## Point defects in crystals that contain molybdenum: distance to the site's neighbours and change in volume per atom

For 16 point defects in crystals that contain molybdenum, the distance to the site's neighbours and change in volume per atom were calculated with PBEsol, using Quantum ESPRESSO 7.5, and the results are collected in the following table.

```
crystal    crystal structure                                            defect  mean distance to neighbours (Å)  change in volume (%)
MoC                  WC type                                          12.5% Mn                            2.117                  −2.7
Mo3Si                  Pm-3n                                           8.33% W                            2.824                   0.2
WMo7                   Im-3m                        Ta-doped, cell of 32 atoms                            2.734                   0.3
Ta2W3Mo2                Fmm2                                          8.33% Nb                            2.740                   0.4
TaWMo                   I4mm                                          11.1% Nb                            2.952                   0.7
Li4CrMoO8               Amm2                        Zn-doped, cell of 28 atoms                            2.026                   0.7
AlPtMo6                 Pm-3                        In-doped, cell of 32 atoms                            2.808                   1.0
MoN                   P6_3mc                                           12.5% B                            2.177                   1.3
MoSiC2                  P3m1                         P-doped, cell of 48 atoms                            2.335                   1.6
NiMoP                  P-62m                                          16.7% As                            2.292                   1.7
TiMoN2                   P-6                                          16.7% Hf                            2.152                   2.1
ZrMoN2                   P-6                                          16.7% Pb                            2.407                   2.2
Nb3Mo3C5N               P31m                                          16.7% Bi                            2.498                   3.2
NbMoN2                  Pmm2                                            25% Sb                            2.367                   5.1
ZrAlMoN3                I4mm                                           16.7% S                            2.301                   8.4
WMoO6                   P4mm  4.17% P, +1.5% biaxial strain in the (001) plane                            2.379                   8.5
```

In these data, knowledge of the change in volume per atom gives little indication of the distance to the site's neighbours. A mean distance to the site's neighbours of 2.701 Å is found for the 4 crystals that contain tungsten, as against 2.359 Å for the rest of the table. At the extremes of the table are TaWMo with 11.1% Nb, whose distance to the site's neighbours of 2.952 Å is the largest distance to the site's neighbours listed, and Zn-doped Li4CrMoO8, whose distance to the site's neighbours of 2.026 Å is the smallest distance to the site's neighbours.